# Substitution energy, change in volume per atom and distance to the site's neighbours of point defects in crystals that contain tungsten

This table reports calculated substitution energy, change in volume per atom and distance to the site's neighbours for 7 point defects in crystals that contain tungsten. The calculations used MACE-MPA-0 in MACE 0.3.16.

```
crystal   crystal structure                                                               defect  substitution energy (eV)  change in volume (%)  mean distance to neighbours (Å)
WN                  WC type                                           Ti-doped, cell of 36 atoms                    -2.906                 -0.21                            2.166
Al5CuWMo             P4/mmm                                           Ni-doped, cell of 32 atoms                     0.102                 -0.09                            2.670
WB4                    Immm  Mo-doped, +1.5% biaxial strain in the (001) plane, cell of 30 atoms                    -0.686                  0.14                            2.280
WSi2                 I4/mmm  Ta-doped, −0.5% biaxial strain in the (001) plane, cell of 27 atoms                    -0.138                  0.39                            2.628
WMoN2                  Pmm2                                           Nb-doped, cell of 32 atoms                    -1.145                  0.71                            2.208
W3MoSi8                P2/m                                           As-doped, cell of 24 atoms                     1.486                  0.93                            2.669
WSiGe                  I4mm                                           Bi-doped, cell of 27 atoms                     3.010                  2.48                            2.792
```

Across the table, substitution energy and change in volume per atom tend to increase together: crystals with a higher substitution energy mostly have a larger change in volume per atom. The tendency does not hold for Ni-doped Al5CuWMo relative to Nb-doped WMoN2: with 0.102 eV against -1.145 eV, Ni-doped Al5CuWMo has the higher substitution energy, but its change in volume per atom of -0.09 % is smaller than that of Nb-doped WMoN2, 0.71 %.

The smallest change in volume per atom in the table is that of Ti-doped WN (-0.21 %), and the largest change in volume per atom is that of Bi-doped WSiGe (2.48 %). The mean change in volume per atom is 1.27 % among the 3 crystals that contain silicon and 0.14 % among the remainder. Defect energies are for neutral defects, with atoms exchanged against the pure elements.